## Density and mean nearest-neighbour distance for crystals of space group P3m1

The density and mean nearest-neighbour distance of 9 crystals of space group P3m1 in this table come from PET-OMAD-S calculations in UPET. Mean atomic mass is fixed by the formula, so it is not a result of these calculations.

```
crystal     density (g/cm³)  mean atomic mass (u)  mean nearest-neighbour distance (Å)
AlB3N4                3.421                 14.43                                1.584
B2AsN                 4.744                 27.64                                1.715
B3SbP2                4.421                 36.02                                1.991
Ga2In3SbN6            6.581                 57.48                                2.061
Y3GaN4                5.145                 49.06                                2.170
Mg2Zn2SeS3            3.398                 44.32                                2.376
AlCu                  5.576                 45.26                                2.534
AlIn5As6              5.317                 87.55                                2.589
SiGe2Pb3              7.105                132.49                                2.707
```

Where the density is higher, the mean atomic mass is usually higher too. The trend fails for B2AsN against Mg2Zn2SeS3. Density: 4.744 g/cm³ and 3.398 g/cm³. Mean atomic mass: 27.64 u and 44.32 u. So B2AsN has the higher density, yet its mean atomic mass is lower. More room per atom explains why Mg2Zn2SeS3 is less dense than B2AsN even with heavier atoms: the volume per atom is 21.7 Å³ for Mg2Zn2SeS3 and 9.7 Å³ for B2AsN. The 3 crystals that contain boron have a mean density of 4.195 g/cm³, the others one of 5.520 g/cm³. Density ranges from 3.398 g/cm³ for Mg2Zn2SeS3 to 7.105 g/cm³ for SiGe2Pb3.